### Computed substitution energy and density of states near the Fermi level of point defects in crystals that contain lanthanum

The table lists the substitution energy and density of states near the Fermi level of 7 point defects in crystals that contain lanthanum, which we calculate with PBEsol in SIESTA.

```
crystal       crystal structure                                                             defect  substitution energy (eV)  DOS within 0.4 eV of the Fermi level (states/eV per atom)
LaFeSi                   P4/nmm                                         Co-doped, cell of 24 atoms                      -0.4                                                       0.79
LaInAu                    P-62m                                         Ag-doped, cell of 27 atoms                       0.8                                                       0.56
Li4La2InTl                 R-3m                                         Si-doped, cell of 32 atoms                      -0.1                                                       0.34
La3Ag4Sn4                  Immm                                         Ba-doped, cell of 33 atoms                       0.6                                                       0.32
LaC2                     I4/mmm                                          Y-doped, cell of 24 atoms                      -0.1                                                       0.31
LaAu2Si2                 I4/mmm  Sb-doped, −1% biaxial strain in the (001) plane, cell of 25 atoms                       0.9                                                       0.25
Ba2LaTaCu2O8             P4/mmm                                         Ag-doped, cell of 28 atoms                       1.1                                                       0.14
```

Where the density of states near the Fermi level is higher, the substitution energy is usually lower. One exception involves Ag-doped LaInAu and Y-doped LaC2. The density of states near the Fermi level of Ag-doped LaInAu is higher (0.56 states/eV per atom against 0.31 states/eV per atom), but its substitution energy is higher (0.8 eV against -0.1 eV).

The study treats neutral defects only and takes the pure elements as the source and sink of exchanged atoms.